# Table of minimum direct gap and effective electron mass for crystals of space group Pmn2_1

For 6 crystals of space group Pmn2_1, the table lists minimum direct gap and effective electron mass as calculated at the r2SCAN+rVV10 level in VASP.

| crystal | minimum direct gap (eV) | electron mass (mₑ) |
|---|---|---|
| Pb2TeSe | 0.733 | 0.2 |
| GeSnSe2 | 1.117 | 0.3 |
| SnO | 2.328 | 0.3 |
| InHO2 | 2.573 | 0.3 |
| WMoO6 | 2.613 | 0.8 |
| AlHO2 | 6.981 | 0.4 |

At the top end of effective electron mass is WMoO6 with 0.8 mₑ. At the bottom end is Pb2TeSe with 0.2 mₑ. As a rule, a larger effective electron mass goes with a larger minimum direct gap in this table, with some exceptions. WMoO6 goes against this. Its effective electron mass is larger than that of AlHO2 (0.8 mₑ against 0.4 mₑ), yet its minimum direct gap is smaller (2.613 eV against 6.981 eV).